Table of minimum direct gaps for crystals that contain rubidium

The following 10 crystals that contain rubidium are shown with minimum direct gaps. The calculations used LDA and were run in ABINIT 10.8.3. The structures were relaxed with PBEsol before these calculations. The mean atomic mass needs no calculation. The formula alone fixes it.

| crystal | structure | minimum direct gap (eV) | mean atomic mass (u) |
|---|---|---|---|
| Rb2PtC2 | P-3m1 | 1.01 | 78 |
| RbInTe2 | I4/mcm | 1.21 | 114 |
| Rb2S | Pnma | 1.85 | 68 |
| RbLiSe | P4/nmm | 2.27 | 57 |
| RbH | rock salt | 2.50 | 43 |
| Rb3TaNb2O9 | Cm | 2.61 | 51 |
| Rb2TeCl6 | Fm-3m | 2.64 | 57 |
| RbKIBr | P4/mmm | 3.75 | 83 |
| Cs5RbCl6 | P-3m1 | 4.62 | 80 |
| Rb2KBiF6 | Fm-3m | 4.66 | 53 |

At 4.66 eV, the minimum direct gap of Rb2KBiF6 is the largest here. The minimum direct gap of Rb2PtC2, 1.01 eV, is the smallest. Sorting these crystals by minimum direct gap gives no clear order in mean atomic mass.